Crystals of space group Pmm2 that contain nitrogen, minimum optical phonon frequency, maximum zone-centre phonon frequency without LO shift, longitudinal speed of sound and transverse speed of sound

Calculated values of the minimum optical phonon frequency, maximum zone-centre phonon frequency without LO shift, longitudinal speed of sound and transverse speed of sound follow for 14 crystals of space group Pmm2 that contain nitrogen. The method is PET-OMat-S, and the program is UPET.

```
crystal    min. optical phonon at Γ (cm⁻¹)  max. phonon at Γ, no LO shift (cm⁻¹)  longitudinal speed of sound (km/s)  transverse speed of sound (km/s)
ZrWN2                                187.8                                563.45                                 6.9                              3.98
Zr2HfVN4                              97.6                                565.61                                 6.8                              3.73
ZrVN2                                222.2                                572.30                                 8.4                              4.90
HfTa2NbN4                            136.8                                589.31                                 6.8                              4.03
NbMoN2                               189.2                                600.19                                 8.3                              4.63
HfCrN2                               195.4                                614.51                                 6.4                              3.83
TaMoN2                               172.3                                618.83                                 7.1                              3.96
TaVN2                                240.2                                622.29                                 7.6                              4.52
Al6As4PN                              71.0                                630.22                                 6.2                              3.47
TiTa2NbN4                            179.5                                631.02                                 7.4                              4.42
Nb7MoN8                              128.1                                639.61                                 8.3                              4.63
Zr2HfTiN4                            146.0                                652.07                                 7.0                              3.99
VCrN2                                277.2                                704.19                                10.4                              6.13
AlBAsN                               149.0                                898.91                                 6.6                              3.43
```

The longitudinal speed of sound ranges from 6.2 km/s for Al6As4PN to 10.4 km/s for VCrN2. A higher transverse speed of sound generally goes with a higher longitudinal speed of sound. An exception: HfTa2NbN4, with a higher transverse speed of sound than TaMoN2 (4.03 km/s against 3.96 km/s), has a longitudinal speed of sound of 6.8 km/s, which is lower than the 7.1 km/s of TaMoN2. Of the crystals in the table, 4 contain vanadium. Their mean longitudinal speed of sound is 8.3 km/s, against 7.1 km/s for the remaining ones.